Comparison of mean nearest-neighbour distance and surface energy across films with (110) faces that contain silicon

Below are the mean nearest-neighbour distance and surface energy of 9 films with (110) faces that contain silicon. Every value was computed with PET-OMat-S using UPET.

```
crystal,crystal structure,film,mean nearest-neighbour distance (Å),surface energy (J/m²)
Fe2Co5Ni2Si(110),P4/mmm,3.5 Å,2.3143,2.2
MoSi2(110),I4/mmm,4.6 Å,2.5176,2.0
CoMoSi(110),half-Heusler,7.8 Å,2.3343,1.9
ZrMoSi(110),Fmmm,4.4 Å,2.5493,1.9
HfCoSi(110),half-Heusler,6.1 Å,2.3703,1.7
Ni2RuSi6(110),Immm,6.3 Å,2.3334,1.2
Si5Pb(110),C2/m,7.8 Å,2.4273,0.9
Mg2Si(110),antifluorite,6.7 Å,2.7157,0.8
SiSe2(110),I-42d,8.0 Å,2.2303,0.4
```

Of all the entries, Mg2Si(110) comes out with the largest mean nearest-neighbour distance (2.7157 Å) and SiSe2(110) with the smallest mean nearest-neighbour distance (2.2303 Å). Set against each other, the surface energy and the mean nearest-neighbour distance of these crystals show no clear connection.